## Calculated mean nearest-neighbour distance and band gap for crystals that contain sulfur

The mean nearest-neighbour distance and band gap shown here were obtained from PBEsol calculations in the unnamed code for 13 crystals that contain sulfur.

```
crystal     structure  mean nearest-neighbour distance (Å)  band gap (eV)
In4Ag4Se7S        R3m                                2.737            0.0
Cu4BiSb3S8         Pm                                2.326            0.5
Sn2Pb3S7       I4/mmm                                2.594            0.0
BaTiS2O        P4/mmm                                2.377            0.2
HgTe4S           Pmmn                                2.775            0.0
GaCdCuS3           Cc                                2.302            0.3
In2S3           P-3m1                                2.570            0.7
Be4PbSe4S        Imm2                                2.267            0.4
Ti2FeSe2S2       C2/m                                2.346            0.0
La2FeSnS6       Fm-3m                                2.468            0.0
Pb4Te2SeS      P4/mmm                                3.122            0.0
Hf2Si2SeS        P4mm                                2.613            0.0
In4SeS3         Pm-3m                                2.826            0.0
```

Crystals with a larger mean nearest-neighbour distance tended to have a smaller band gap. The trend was broken by In2S3 and GaCdCuS3: although the mean nearest-neighbour distance of In2S3 (2.570 Å) was larger than that of GaCdCuS3 (2.302 Å), its band gap (0.7 eV) was larger than that of GaCdCuS3 (0.3 eV).